Each row holds one of 11 point defects in crystals that contain silicon. The columns give the maximum atomic spin moment and gap between filled and empty levels, calculated with PBE in GPAW.

```
crystal     crystal structure                                      defect  max. spin moment of an atom (μB)  gap between filled and empty levels (eV)
Si5Ge8Sn3                  Cm  Sn vacancy (site 2 of 3), cell of 31 atoms                              0.01                                      0.00
Si3Ge5                   P3m1  Ge vacancy (site 5 of 5), cell of 31 atoms                              0.01                                      0.00
Si                      I-43m                  Al-doped, cell of 46 atoms                              0.05                                      0.00
SiGeS4                    I-4                   B-doped, cell of 30 atoms                              0.10                                      0.00
SiGeO4                    I-4                  Al-doped, cell of 30 atoms                              0.13                                      0.00
Si5GeN8                  R-3m                  Sb-doped, cell of 56 atoms                              0.14                                      0.00
SiGeN2O                    Cm                                      25% Bi                              0.19                                      0.25
SiO2                       P1                  Al-doped, cell of 48 atoms                              0.21                                      0.10
Si4SnC5                  P3m1            C interstitial, cell of 31 atoms                              0.24                                      0.08
OsSi                    P2_13                                    6.25% Co                              0.77                                      0.00
Cr2SiGeSe6                  –           In-doped, sheet, cell of 40 atoms                              2.79                                      0.45
```

In most cases, the crystal with the larger gap between filled and empty levels also has the larger maximum atomic spin moment. Some pairs break this pattern. SiGeN2O with 25% Bi and OsSi with 6.25% Co form an exception. The gap between filled and empty levels of SiGeN2O with 25% Bi is 0.25 eV, against 0.00 eV for OsSi with 6.25% Co. The maximum atomic spin moment of SiGeN2O with 25% Bi is 0.19 μB, which is smaller than the 0.77 μB of OsSi with 6.25% Co.